### Point defects in crystals that contain scandium: maximum gap near the Fermi level and defect formation energy

The table below lists the maximum gap near the Fermi level and defect formation energy of 10 point defects in crystals that contain scandium, all calculated with PBEsol in Quantum ESPRESSO.

| crystal | crystal structure | defect | max. gap near the Fermi level (eV) | defect formation energy (eV) |
|---|---|---|---|---|
| YSc4N5 | I4/m | Y vacancy, cell of 39 atoms | 0.5 | 8.8 |
| ScAlN2 | Cm | Sc vacancy (site 3 of 3), cell of 35 atoms | 0.7 | 8.8 |
| ScZnInO4 | R3m | Zn vacancy, cell of 48 atoms | 2.0 | 5.9 |
| Sc4SnO8 | C2/m | O vacancy (next to 2 Sc and 1 Sn), cell of 25 atoms | 2.2 | 4.4 |
| ScAl2InN4 | P3m1 | In-on-Sc antisite, cell of 32 atoms | 1.4 | 3.6 |
| Sc2AlGaS6 | R3 | Ga-on-Sc antisite (site 1 of 2), cell of 30 atoms | 1.3 | 3.4 |
| Y2Sc3N5 | C2/m | N vacancy (site 3 of 3), cell of 29 atoms | 0.2 | 3.2 |
| ScAlO3 | R3c | Al-on-Sc antisite, cell of 40 atoms | 4.7 | 1.8 |
| Sc3GaIn3N7 | R3m | N vacancy (site 2 of 7), cell of 41 atoms | 0.4 | 1.3 |
| ScGaIn2O6 | R3 | In-on-Ga antisite, cell of 40 atoms | 2.4 | 0.7 |

We looked for a trend between the defect formation energy and the maximum gap near the Fermi level here and found none worth stating. The 4 crystals that contain oxygen have a mean maximum gap near the Fermi level of 2.8 eV, the others one of 0.8 eV. The largest maximum gap near the Fermi level belongs to the Al-on-Sc antisite in ScAlO3 (4.7 eV), the smallest maximum gap near the Fermi level to the N vacancy in Y2Sc3N5 (0.2 eV). The defects are neutral, and their energies refer to atoms exchanged with the pure elements.